Calculated values of mean nearest-neighbour distance and work function are reported here for 10 films with (111) faces. They were obtained with GPAW at the PBEsol level.

```
crystal,crystal structure,film,mean nearest-neighbour distance (Å),work function (eV)
Mo(111),–,"10 Å, Mo at the surface",2.57,4.1
Ni3Cu2Si4(111),–,"9 Å, Cu at the surface",2.25,4.3
W(111),bcc,3.6 Å,2.49,4.3
Li4Zn3Ga(111),–,"14 Å, Ga at the surface",2.58,4.4
TiZn3(111),Cu3Au type,4.5 Å,2.57,4.5
NiSi2(111),–,"9 Å, Si at the surface",2.31,4.5
CoSi2(111),fluorite,12.3 Å,2.29,5.1
Ni3Au2(111),–,"10 Å, Au at the surface",2.44,5.2
Rb2SbCl6(111),Fm-3m,11.7 Å,2.72,5.2
Co2Ni3(111),–,"10 Å, Co at the surface",2.43,5.3
```

The work function and the mean nearest-neighbour distance do not appear to be correlated in any obvious way for these crystals.